## Crystals that contain copper: densities of states near the Fermi level

Using Quantum ESPRESSO 7.5 and PW91, I worked out the densities of states near the Fermi level of 8 crystals that contain copper. The results are gathered in the table. The geometries were relaxed beforehand, using PBE. I include the mean atomic mass for reference. It depends only on the formula.

| crystal | structure | DOS within 0.2 eV of the Fermi level (states/eV per atom) | mean atomic mass (u) |
|---|---|---|---|
| AlCu2Pt | R-3m | 0.29 | 87.3 |
| Cu3AgPt | R3m | 0.34 | 98.7 |
| AlCu2Ru | R-3m | 0.61 | 63.8 |
| ZrCu6Mo | Pmm2 | 0.43 | 71.1 |
| ZrCu6W | Pmm2 | 0.38 | 82.0 |
| ZrInCuBi | P4/nmm | 0.44 | 119.6 |
| Al3Cu3Ir2 | P-6m2 | 0.42 | 82.0 |
| AlCu2Ag | R-3m | 0.28 | 65.5 |

In this table I find no clear connection between the density of states near the Fermi level and the mean atomic mass. AlCu2Ru has the highest density of states near the Fermi level here (0.61 states/eV per atom), while AlCu2Ag sits at the other end with 0.28 states/eV per atom.